Computed maximum zone-centre phonon frequency without LO shift and elastic constant C44 across crystals of space group F-43m that contain silver

Calculations with PET-MAD-S 1.6 in UPET gave the maximum zone-centre phonon frequency without LO shift and elastic constant C44 shown here. The set covers 9 crystals of space group F-43m that contain silver. The mean atomic mass was not computed in these runs. It is set by the composition.

| crystal | max. phonon at Γ, no LO shift (cm⁻¹) | mean atomic mass (u) | C44 (GPa) |
|---|---|---|---|
| Ag2HgGe | 98 | 122 | 7.9 |
| Sc2AlAg | 259 | 56 | 12.1 |
| LiIn2Ag | 234 | 86 | 15.5 |
| Cu2AgSn | 158 | 88 | 26.0 |
| Ag2AuSn | 114 | 133 | 27.2 |
| AlAg2Pd | 204 | 87 | 45.7 |
| Li2AlAg | 402 | 37 | 47.6 |
| CuAgPdGe | 167 | 88 | 52.8 |
| InCuAgPd | 171 | 98 | 53.5 |

The maximum zone-centre phonon frequency without LO shift is highest for Li2AlAg and lowest for Ag2HgGe. The two values are 402 cm⁻¹ and 98 cm⁻¹. In most cases, where the mean atomic mass is higher, the maximum zone-centre phonon frequency without LO shift is lower. The trend fails for InCuAgPd against Cu2AgSn. Mean atomic mass: 98 u and 88 u. Maximum zone-centre phonon frequency without LO shift: 171 cm⁻¹ and 158 cm⁻¹. The maximum zone-centre phonon frequency without LO shift of InCuAgPd is higher despite the higher mean atomic mass. Group 1: the 3 crystals that contain aluminium, mean maximum zone-centre phonon frequency without LO shift 288 cm⁻¹. Group 2: all others, mean maximum zone-centre phonon frequency without LO shift 157 cm⁻¹.